### Results for crystals that contain cobalt: density of states near the Fermi level and degree of spin polarisation near the Fermi level

This table collects calculated values of density of states near the Fermi level and degree of spin polarisation near the Fermi level for 16 crystals that contain cobalt. The calculations used PBE as implemented in SIESTA.

```
crystal      structure  DOS within 0.2 eV of the Fermi level (states/eV per atom)  degree of spin polarisation (%)
Co3Cu           I4/mmm                                                       1.26                             74.8
AlInCoCu          P4mm                                                       0.33                              1.2
MnTl2CoBr6       P-3m1                                                       0.70                             71.8
MnAl2Co         P4/mmm                                                       0.41                              7.5
AlCoCu2         P4/mmm                                                       0.91                             58.9
Co2Ir2Ru        I4/mmm                                                       1.14                             23.2
MnFe3Co2Ni2       Fmmm                                                       0.96                             67.4
MnCoPd3Pt3       P-4m2                                                       1.18                             30.3
FeCoNi2          F-43m                                                       1.15                             72.2
YZrFe2Co2         Imm2                                                       0.88                             47.0
MnCo2Si        Heusler                                                       0.31                             99.8
Co2NiIrGe2       P-4m2                                                       1.16                             75.2
Co2NiCu          P-6m2                                                       0.92                             65.9
CoBC             P-6m2                                                       1.03                             87.8
CoIrMo6           Pm-3                                                       1.20                             11.2
Fe2Co3Ni2         I4mm                                                       0.95                             64.3
```

Of all crystals in the table, Co3Cu has the highest density of states near the Fermi level, at 1.26 states/eV per atom. The lowest density of states near the Fermi level belongs to MnCo2Si, at 0.31 states/eV per atom. The degree of spin polarisation near the Fermi level does not follow the density of states near the Fermi level in any evident way. The 3 crystals that contain aluminium have a mean density of states near the Fermi level of 0.55 states/eV per atom. The others average 0.99 states/eV per atom.